The minimum direct gap, mean nearest-neighbour distance and electron affinity shown below were not measured but calculated, with SCAN in VASP 6.6.1, for 12 single layers.

```
crystal  minimum direct gap (eV)  mean nearest-neighbour distance (Å)  electron affinity (eV)
MoTe2                      1.254                               2.7079                    3.74
HfIN                       2.455                               2.4240                    4.11
CdCl2                      4.609                               2.6446                    3.77
KI                         4.768                               3.4865                    1.24
SnO                        2.565                               2.1131                    3.20
ZnCl2                      5.385                               2.4549                    2.85
PtTe2                      1.288                               2.6612                    3.98
BN                         5.301                               1.4423                    0.83
MoS2                       1.801                               2.4000                    4.40
GaTe                       2.107                               2.5440                    3.76
PbCl2                      4.002                               2.8993                    4.24
CdI2                       3.053                               3.0063                    3.80
```

If we compare the mean nearest-neighbour distance with the electron affinity, no clear pattern appears in these data. Reading down the column, we find that the mean nearest-neighbour distance is largest for KI, at 3.4865 Å, and smallest for BN, at 1.4423 Å.